This table holds substitution energy and density of states near the Fermi level for 12 rhodium-doped crystals. The values come from PBEsol calculations run in the unnamed plane-wave code.

| crystal | crystal structure | defect | substitution energy (eV) | DOS within 0.4 eV of the Fermi level (states/eV per atom) |
|---|---|---|---|---|
| WSi2 | I4/mmm | Rh-doped, cell of 48 atoms | 2.21 | 0.268 |
| TiIrO4 | Cmmm | Rh-doped, cell of 24 atoms | −0.22 | 0.362 |
| MoN | P6_3/mmc | Rh-doped, cell of 32 atoms | 2.13 | 0.429 |
| WN | WC type | Rh-doped, cell of 36 atoms | 0.05 | 0.439 |
| MnCo2Sn | Heusler | Rh-doped, cell of 32 atoms | −0.42 | 0.442 |
| VO2 | P4_2/mnm | Rh-doped, cell of 24 atoms | 4.28 | 0.501 |
| CoSn2 | I4/mcm | Rh-doped, cell of 24 atoms | −0.92 | 0.521 |
| PdSe2 | Pa-3 | Rh-doped, cell of 24 atoms | −0.52 | 0.562 |
| FeCo2Si | Heusler | Rh-doped, cell of 32 atoms | 0.10 | 1.081 |
| TaCo4Ir | F-43m | Rh-doped, cell of 24 atoms | 0.45 | 1.371 |
| TaCo2 | cubic Laves | Rh-doped, cell of 24 atoms | 0.08 | 1.383 |
| CoNi4Ru3 | P2/m | Rh-doped, cell of 32 atoms | 0.12 | 1.422 |

The density of states near the Fermi level ranges from 0.268 states/eV per atom for Rh-doped WSi2 up to 1.422 states/eV per atom for Rh-doped CoNi4Ru3. Knowing the density of states near the Fermi level of a crystal in this table tells little about its substitution energy. A mean density of states near the Fermi level of 1.037 states/eV per atom holds for the 6 crystals that contain cobalt, compared with 0.427 states/eV per atom for the others. Here the defects carry no charge, and their energies refer to exchange of atoms with the pure elements.